Results for films that contain vanadium, surface energy, work function and mean nearest-neighbour distance

Below are 11 films that contain vanadium with their surface energy, work function and mean nearest-neighbour distance. The values were calculated with PBEsol, using the unnamed plane-wave code.

```
crystal,crystal structure,film,surface energy (J/m²),work function (eV),mean nearest-neighbour distance (Å)
VW3(010),Cmmm,6.7 Å,3.6,4.98,2.6354
Ta6V7(10-11),R-3m,12.8 Å,2.9,4.11,2.5715
VRu(110),CsCl type,12.6 Å,2.6,4.75,2.5166
VMo4Si2Ge(101),I4/mcm,4.3 Å,2.3,4.48,2.4735
V2Ru3Ge2(11-20),R3m,10.4 Å,2.3,4.60,2.4484
VCoCu(010),Imm2,7.0 Å,3.1,4.59,2.4061
VNi2(100),Immm,3.7 Å,3.0,4.62,2.3448
VCo6Ge6(10-11),P6/mmm,3.7 Å,1.7,4.64,2.2960
VCoSi(010),Pnma,3.5 Å,2.8,4.71,2.2118
Ta2VC3(100),Immm,9.2 Å,3.5,4.22,2.0889
VWN2(100),Imm2,8.4 Å,2.9,4.51,2.0419
```

For this set, the work function and the surface energy appear unrelated. Averaged over the 3 crystals that contain germanium, the surface energy is 2.1 J/m², against 3.0 J/m² for the rest.